**Calculated minimum direct gaps of crystals of space group P4/mmm**

FLEUR MaX-R8.1 calculations at the PBE level gave the minimum direct gaps of 19 crystals of space group P4/mmm shown in the table. The geometries were taken from earlier relaxations with PBEsol. The column of mean atomic mass is derived from the formula of each crystal rather than calculated.

```json
[
  {"crystal": "YAl2InN4", "mean atomic mass (u)": 39.2, "minimum direct gap (eV)": 0.9},
  {"crystal": "RbAgCl2", "mean atomic mass (u)": 66.1, "minimum direct gap (eV)": 2.4},
  {"crystal": "ZrPbSeO2", "mean atomic mass (u)": 81.9, "minimum direct gap (eV)": 1.1},
  {"crystal": "Sc3InN4", "mean atomic mass (u)": 38.2, "minimum direct gap (eV)": 0.3},
  {"crystal": "NbInPb2O6", "mean atomic mass (u)": 71.8, "minimum direct gap (eV)": 1.7},
  {"crystal": "Sc3GaN4", "mean atomic mass (u)": 32.6, "minimum direct gap (eV)": 0.2},
  {"crystal": "Ba2TiPbO6", "mean atomic mass (u)": 62.6, "minimum direct gap (eV)": 1.2},
  {"crystal": "Ag4Cl3F", "mean atomic mass (u)": 69.6, "minimum direct gap (eV)": 2.0},
  {"crystal": "ZrTiSn2O6", "mean atomic mass (u)": 47.3, "minimum direct gap (eV)": 1.2},
  {"crystal": "LaSc2S4I", "mean atomic mass (u)": 60.5, "minimum direct gap (eV)": 0.8},
  {"crystal": "LuAlN2", "mean atomic mass (u)": 57.5, "minimum direct gap (eV)": 0.5},
  {"crystal": "Al3InN4", "mean atomic mass (u)": 31.5, "minimum direct gap (eV)": 3.2},
  {"crystal": "Y8Te3SO8", "mean atomic mass (u)": 62.7, "minimum direct gap (eV)": 1.6},
  {"crystal": "ScAgF4", "mean atomic mass (u)": 38.1, "minimum direct gap (eV)": 2.5},
  {"crystal": "Rb4HCl3", "mean atomic mass (u)": 56.2, "minimum direct gap (eV)": 3.6},
  {"crystal": "TlPbI2Br", "mean atomic mass (u)": 149.1, "minimum direct gap (eV)": 1.2},
  {"crystal": "Ca6AsPN2", "mean atomic mass (u)": 37.4, "minimum direct gap (eV)": 0.7},
  {"crystal": "Na2TaNbO6", "mean atomic mass (u)": 41.6, "minimum direct gap (eV)": 2.1},
  {"crystal": "MgZn3O4", "mean atomic mass (u)": 35.6, "minimum direct gap (eV)": 2.6}
]
```

Comparing the minimum direct gap with the mean atomic mass for these crystals gives no clear relation. The largest minimum direct gap in the table is that of Rb4HCl3, 3.6 eV, and the smallest is that of Sc3GaN4, 0.2 eV.